The table lists the mean nearest-neighbour distance, formation energy and density of states near the Fermi level of 8 crystals of space group Cmcm that contain carbon, all calculated with PBEsol in VASP.

```json
[
  {"crystal": "Sr2AuC", "mean nearest-neighbour distance (Å)": 2.6797, "formation energy (eV/atom)": 0.229, "DOS within 0.2 eV of the Fermi level (states/eV per atom)": 0.7},
  {"crystal": "Ca2AuC", "mean nearest-neighbour distance (Å)": 2.6113, "formation energy (eV/atom)": 0.081, "DOS within 0.2 eV of the Fermi level (states/eV per atom)": 0.6},
  {"crystal": "LaRe2SiC", "mean nearest-neighbour distance (Å)": 2.2317, "formation energy (eV/atom)": -0.423, "DOS within 0.2 eV of the Fermi level (states/eV per atom)": 0.5},
  {"crystal": "YRe2SiC", "mean nearest-neighbour distance (Å)": 2.1962, "formation energy (eV/atom)": -0.482, "DOS within 0.2 eV of the Fermi level (states/eV per atom)": 0.4},
  {"crystal": "NbC", "mean nearest-neighbour distance (Å)": 2.1716, "formation energy (eV/atom)": -0.264, "DOS within 0.2 eV of the Fermi level (states/eV per atom)": 0.4},
  {"crystal": "ScRe2SiC", "mean nearest-neighbour distance (Å)": 2.1668, "formation energy (eV/atom)": -0.337, "DOS within 0.2 eV of the Fermi level (states/eV per atom)": 0.4},
  {"crystal": "Re3C", "mean nearest-neighbour distance (Å)": 2.1491, "formation energy (eV/atom)": 0.121, "DOS within 0.2 eV of the Fermi level (states/eV per atom)": 0.3},
  {"crystal": "WC", "mean nearest-neighbour distance (Å)": 2.1259, "formation energy (eV/atom)": 0.331, "DOS within 0.2 eV of the Fermi level (states/eV per atom)": 0.4}
]
```

- The mean nearest-neighbour distance and the density of states near the Fermi level tend to move together. Where the mean nearest-neighbour distance is larger, the density of states near the Fermi level is mostly higher too.
- An exception appears between Re3C (mean nearest-neighbour distance 2.1491 Å, density of states near the Fermi level 0.3 states/eV per atom) and WC (mean nearest-neighbour distance 2.1259 Å, density of states near the Fermi level 0.4 states/eV per atom). The mean nearest-neighbour distance is larger for Re3C, but its density of states near the Fermi level is lower.
- The mean density of states near the Fermi level is 0.4 states/eV per atom for the 4 crystals that contain rhenium and 0.5 states/eV per atom for the remaining ones.
- Sr2AuC reaches the highest density of states near the Fermi level in the table (0.7 states/eV per atom), while Re3C has the lowest (0.3 states/eV per atom).